## Computed change in volume per atom and distance to the site's neighbours of point defects in crystals that contain arsenic

The table lists 8 point defects in crystals that contain arsenic together with their change in volume per atom and distance to the site's neighbours, calculated with PET-OMat-S in UPET.

\begin{tabular}{lrrrr}
\hline
crystal & crystal structure & defect & change in volume (\%) & mean distance to neighbours (Å) \\
\hline
Al4AsP3 & I-42m & Sn-doped, −0.5\% biaxial strain in the (001) plane, cell of 32 atoms & 1.650 & 2.62 \\
SrPd2As2 & I4/mmm & 10\% Ag & 0.932 & 2.68 \\
In2AsP & Cm & 25\% Se, −1.5\% biaxial strain in the (10-10) plane & 2.367 & 2.74 \\
PtAs2 & Pa-3 & 12.5\% S & -0.773 & 2.50 \\
LaAs & rock salt & 12.5\% Ca & -0.827 & 3.09 \\
CoPd2IrAs2 & Pmn2\_1 & 12.5\% Ni & -1.123 & 2.85 \\
Al2AsP & P-4m2 & Te-doped, cell of 32 atoms & 1.376 & 2.68 \\
Al2Ga3Sb4As & Imm2 & 25\% Se & -2.675 & 2.57 \\
\hline
\end{tabular}

The change in volume per atom ranges from -2.675 % for Al2Ga3Sb4As with 25% Se to 2.367 % for In2AsP with 25% Se. Within this table, the distance to the site's neighbours and the change in volume per atom show no clear relation. Averaged over the 3 crystals that contain phosphorus, the change in volume per atom is 1.798 %, compared with -0.893 % for the others.